The following table gives ionisation energy, electron affinity and minimum direct gap for 14 films that contain magnesium. The values were obtained from PBE0@PBE calculations performed with GPAW. All calculations start from geometries previously relaxed with r2SCAN.

```json
[
  {"crystal": "MgCdSeS(11-20)", "crystal structure": "P3m1", "film": "10.4 Å", "ionisation energy (eV)": 6.9, "electron affinity (eV)": 3.34, "minimum direct gap (eV)": 3.5},
  {"crystal": "MgSb2O6(100)", "crystal structure": "P4_2/mnm", "film": "9.5 Å", "ionisation energy (eV)": 9.9, "electron affinity (eV)": 5.71, "minimum direct gap (eV)": 4.2},
  {"crystal": "MgZnSe2(11-20)", "crystal structure": "P3m1", "film": "8.3 Å", "ionisation energy (eV)": 7.1, "electron affinity (eV)": 2.98, "minimum direct gap (eV)": 4.1},
  {"crystal": "Mg3P2(111)", "crystal structure": "Pn-3m", "film": "13.9 Å", "ionisation energy (eV)": 5.0, "electron affinity (eV)": 2.29, "minimum direct gap (eV)": 2.7},
  {"crystal": "MgTe(110)", "crystal structure": "rock salt", "film": "4.2 Å", "ionisation energy (eV)": 5.8, "electron affinity (eV)": 2.87, "minimum direct gap (eV)": 3.0},
  {"crystal": "BaMgC2O6(11-20)", "crystal structure": "R-3m", "film": "5.0 Å", "ionisation energy (eV)": 8.2, "electron affinity (eV)": 1.73, "minimum direct gap (eV)": 6.5},
  {"crystal": "Mg4PBr5(10-10)", "crystal structure": "P-62m", "film": "13.6 Å", "ionisation energy (eV)": 6.6, "electron affinity (eV)": 2.67, "minimum direct gap (eV)": 4.1},
  {"crystal": "Mg3Se2S(11-20)", "crystal structure": "P3m1", "film": "4.1 Å", "ionisation energy (eV)": 7.1, "electron affinity (eV)": 2.65, "minimum direct gap (eV)": 4.5},
  {"crystal": "Mg5Te3Se2(100)", "crystal structure": "C2/m", "film": "13.7 Å", "ionisation energy (eV)": 6.0, "electron affinity (eV)": 3.41, "minimum direct gap (eV)": 2.6},
  {"crystal": "MgBeSe2(11-20)", "crystal structure": "P3m1", "film": "11.6 Å", "ionisation energy (eV)": 6.8, "electron affinity (eV)": 2.16, "minimum direct gap (eV)": 4.6},
  {"crystal": "Mg3Zn2CdTe6(10-10)", "crystal structure": "P31m", "film": "20.1 Å", "ionisation energy (eV)": 6.3, "electron affinity (eV)": 3.19, "minimum direct gap (eV)": 3.1},
  {"crystal": "MgGeO2(001)", "crystal structure": "Pnma", "film": "5.0 Å", "ionisation energy (eV)": 7.1, "electron affinity (eV)": 2.33, "minimum direct gap (eV)": 5.3},
  {"crystal": "MgO(110)", "crystal structure": "rock salt", "film": "10.4 Å", "ionisation energy (eV)": 6.4, "electron affinity (eV)": 1.92, "minimum direct gap (eV)": 4.4},
  {"crystal": "Mg3SnPb2Se6(010)", "crystal structure": "C2/m", "film": "18.5 Å", "ionisation energy (eV)": 4.6, "electron affinity (eV)": 3.13, "minimum direct gap (eV)": 1.5}
]
```

The minimum direct gap ranges from 1.5 eV for Mg3SnPb2Se6(010) to 6.5 eV for BaMgC2O6(11-20). In general, the minimum direct gap is larger where the ionisation energy is higher, although the trend is not strict. MgCdSeS(11-20) and MgO(110) run against this tendency. The ionisation energy of MgCdSeS(11-20) is higher (6.9 eV against 6.4 eV), yet its minimum direct gap is smaller (3.5 eV against 4.4 eV).